# Table of calculated band gap and ionisation energy for films with (010) faces

Calculations with the unnamed plane-wave code at the r2SCAN level yielded the band gap and ionisation energy reported below for 11 films with (010) faces. The crystal structures used in these calculations had previously been relaxed at the PBEsol level.

```
crystal	crystal structure	film	band gap (eV)	ionisation energy (eV)
Na2PbO2(010)	P2_12_12_1	6.8 Å	1.696	3.83
GeSnSb2Te5(010)	Cm	12.2 Å	0.567	4.54
ScGe2SbTe5(010)	Cm	5.9 Å	1.080	4.71
ZrTiPb2O6(010)	Amm2	4.0 Å	1.745	5.19
TiSiN2O(010)	Cc	8.7 Å	2.099	5.27
RbCuBr3(010)	Pbcn	6.1 Å	0.593	5.32
Cs3Rb3IBr2Cl3(010)	Cmm2	8.7 Å	4.610	5.36
Na2Ag3Cl5(010)	C2/m	7.9 Å	2.550	5.51
Mg5Se2S3(010)	Cm	6.1 Å	3.399	6.20
HfTiO4(010)	Pc	14.8 Å	3.369	7.64
SnO2(010)	Pbca	9.7 Å	2.207	8.51
```

A larger band gap is mostly found in crystals whose ionisation energy is also higher. This trend does not hold for every pair, however. Of SnO2(010) and Cs3Rb3IBr2Cl3(010), SnO2(010) has the higher ionisation energy (8.51 eV against 5.36 eV), yet its band gap (2.207 eV) is smaller than that of Cs3Rb3IBr2Cl3(010) (4.610 eV).